Calculations with PBEsol, performed in the unnamed code, provide the outward shift of the neighbours and defect formation energy of the 10 silicon vacancies shown below.

| crystal | crystal structure | defect | mean outward shift of neighbours (Å) | defect formation energy (eV) |
|---|---|---|---|---|
| ZrSiC2 | R3m | Si vacancy, cell of 63 atoms | 0.46 | 6.89 |
| Si6GeSn3C2 | P3 | Si vacancy (site 2 of 2), cell of 35 atoms | 0.43 | 3.03 |
| MoSiC2 | P3m1 | Si vacancy (site 2 of 2), cell of 31 atoms | 0.25 | 6.52 |
| Si6GeC5 | Cm | Si vacancy (site 4 of 6), cell of 35 atoms | 0.21 | 4.59 |
| Ni3RuSi8 | Pm-3m | Si vacancy, cell of 23 atoms | −0.01 | 2.03 |
| Co3IrSi4 | R3 | Si vacancy (next to 6 Co, 1 Ir and 6 Si), cell of 31 atoms | −0.01 | 2.61 |
| Ni8Si3Ge | Pm | Si vacancy (site 3 of 3), cell of 23 atoms | −0.04 | 2.49 |
| ThRhSi3 | I4mm | Si vacancy (5-fold site), cell of 24 atoms | −0.14 | 2.06 |
| Si11Ge3 | Cm | Si vacancy (site 10 of 11), cell of 55 atoms | −0.33 | 3.39 |
| Si2Te | – | Si vacancy (next to 4 Si), sheet, cell of 23 atoms | −0.44 | 1.92 |

There is a general tendency for the defect formation energy to be higher when the outward shift of the neighbours is larger. Against this tendency, the defect formation energy of the Si vacancy in Ni3RuSi8 is lower than that of the Si vacancy in Si11Ge3, 2.03 eV as opposed to 3.39 eV, even though the Si vacancy in Ni3RuSi8 has the larger outward shift of the neighbours of the two (−0.01 Å as opposed to −0.33 Å). The 4 crystals that contain carbon have a mean defect formation energy of 5.26 eV, compared with 2.42 eV for the rest.

The defects are neutral, and their energies refer to atoms exchanged with the pure elements.